Calculated transverse speed of sound and maximum zone-centre phonon frequency without LO shift of crystals that contain arsenic

I used VASP 6.6.1 with PBEsol to calculate the transverse speed of sound and maximum zone-centre phonon frequency without LO shift of 8 crystals that contain arsenic. The table collects the results.

```
crystal             transverse speed of sound (km/s)  max. phonon at Γ, no LO shift (cm⁻¹)
AlGaBAs3 (P3m1)                                  3.3                                   626
Al2In2SbAs3 (Amm2)                               2.5                                   338
Al4SbAsP2 (Pmm2)                                 3.4                                   399
MgHgGe2As4 (I-4)                                 2.2                                   292
In7Sb2As4P (R3m)                                 2.1                                   295
GaInBAs3 (Imm2)                                  2.7                                   550
Al5As3P2 (R3m)                                   3.6                                   448
LiAsSe2 (C2/m)                                   2.0                                   263
```

In most pairs of crystals, the one with the higher transverse speed of sound also has the higher maximum zone-centre phonon frequency without LO shift. The tendency does not hold for Al4SbAsP2 and GaInBAs3. The transverse speed of sound of Al4SbAsP2 is higher (3.4 km/s against 2.7 km/s), but its maximum zone-centre phonon frequency without LO shift (399 cm⁻¹) is lower than that of GaInBAs3 (550 cm⁻¹). Compared with AlGaBAs3, Al5As3P2 is also out of line. Its transverse speed of sound is higher (3.6 km/s against 3.3 km/s), whereas its maximum zone-centre phonon frequency without LO shift is lower (448 cm⁻¹ against 626 cm⁻¹). No crystal here has a transverse speed of sound above that of Al5As3P2 (3.6 km/s) or below that of LiAsSe2 (2.0 km/s). Separating out the 4 crystals that contain aluminium gives a mean transverse speed of sound of 3.2 km/s for them and 2.2 km/s for the rest.